Listed below are 14 crystals of space group Amm2 together with their Poisson's ratio, shear modulus and formation energy, as calculated in VASP at the PBEsol level.

| crystal | Poisson's ratio | shear modulus (GPa) | formation energy (eV/atom) |
|---|---|---|---|
| MgV2ZnO6 | 0.38 | 31.74 | -2.322 |
| Zr2NiPt | 0.37 | 47.74 | -0.776 |
| ZrPN3 | 0.35 | 56.74 | -0.941 |
| La2AlSi | 0.32 | 23.42 | -0.579 |
| RbNbS3 | 0.32 | 17.37 | -1.016 |
| BaGeO3 | 0.31 | 31.85 | -2.193 |
| ScTaPb2O6 | 0.31 | 53.35 | -2.437 |
| Zn4TeSe3 | 0.30 | 27.29 | -0.578 |
| La2InSi | 0.29 | 28.19 | -0.595 |
| SrCa3Zn2N4 | 0.28 | 43.58 | -0.748 |
| HfTi3N2 | 0.27 | 118.23 | -1.444 |
| Ta2MoCN2 | 0.26 | 184.51 | -0.879 |
| Cs2PdBr3Cl | 0.25 | 5.99 | -1.368 |
| Nb2VCN2 | 0.24 | 197.61 | -0.967 |

For the shear modulus, the extremes are Nb2VCN2 (197.61 GPa) and Cs2PdBr3Cl (5.99 GPa), the former being the highest and the latter the lowest. Across the table, the shear modulus does not follow the Poisson's ratio in any clear way. Of the crystals in the table, 5 contain nitrogen. Their shear modulus averages 120.13 GPa, against 29.66 GPa for the others.